The refractive index, minimum optical phonon frequency and mean nearest-neighbour distance in this table came from r2SCAN calculations run in the unnamed code, one for each of the 11 crystals that contain phosphorus.

<table>
<tr><th>crystal</th><th>structure</th><th>long-wavelength refractive index</th><th>min. optical phonon at Γ (cm⁻¹)</th><th>mean nearest-neighbour distance (Å)</th></tr>
<tr><td>Li2PNO2</td><td>Cmc2_1</td><td>1.689</td><td>203</td><td>1.70</td></tr>
<tr><td>Mg3P2</td><td>P-3m1</td><td>2.798</td><td>148</td><td>2.58</td></tr>
<tr><td>MgSiAsP</td><td>I2_12_12_1</td><td>2.863</td><td>104</td><td>2.36</td></tr>
<tr><td>AlGa5P6</td><td>C222</td><td>3.001</td><td>103</td><td>2.36</td></tr>
<tr><td>AlGa2AsP2</td><td>C222_1</td><td>3.022</td><td>93</td><td>2.38</td></tr>
<tr><td>LiZnPS4</td><td>I-4</td><td>2.128</td><td>87</td><td>2.15</td></tr>
<tr><td>GaP</td><td>R-3m</td><td>3.313</td><td>77</td><td>2.29</td></tr>
<tr><td>CdSiAsP</td><td>I2_12_12_1</td><td>3.227</td><td>59</td><td>2.37</td></tr>
<tr><td>Na4HgP2</td><td>R-3m</td><td>2.300</td><td>55</td><td>2.69</td></tr>
<tr><td>K4ZnP2</td><td>R-3m</td><td>2.059</td><td>54</td><td>2.83</td></tr>
<tr><td>Ag5PS4Cl2</td><td>Amm2</td><td>2.389</td><td>22</td><td>2.34</td></tr>
</table>

- The highest refractive index in the table belonged to GaP (3.313), and the lowest refractive index belonged to Li2PNO2 (1.689).
- Put side by side, refractive index and mean nearest-neighbour distance showed no clear relation for these crystals.
- When we split the table, the 3 crystals that contain gallium averaged a refractive index of 3.112 and the rest one of 2.432.